Table of minimum direct gap and mean nearest-neighbour distance for single layers

The following 9 single layers were calculated with rev-vdW-DF2 in VASP 6.6.1, and the table gives their minimum direct gap and mean nearest-neighbour distance.

| crystal | minimum direct gap (eV) | mean nearest-neighbour distance (Å) |
|---|---|---|
| GeSn2Se6 | 0.3 | 2.654 |
| ZrI2 | 0.6 | 2.933 |
| Sc2GeSe4 | 0.8 | 2.633 |
| SnBiSbS4 | 0.9 | 2.783 |
| Tl2O | 1.0 | 2.551 |
| Pb4TeSe2S | 1.2 | 2.831 |
| Mo2SeS3 | 1.7 | 2.427 |
| Hg4TeSO8 | 2.1 | 1.824 |
| InBr | 2.6 | 3.016 |

InBr has the largest minimum direct gap in this set (2.6 eV). The smallest value is that of GeSn2Se6 (0.3 eV). Within this set, the minimum direct gap does not follow the mean nearest-neighbour distance in any evident way.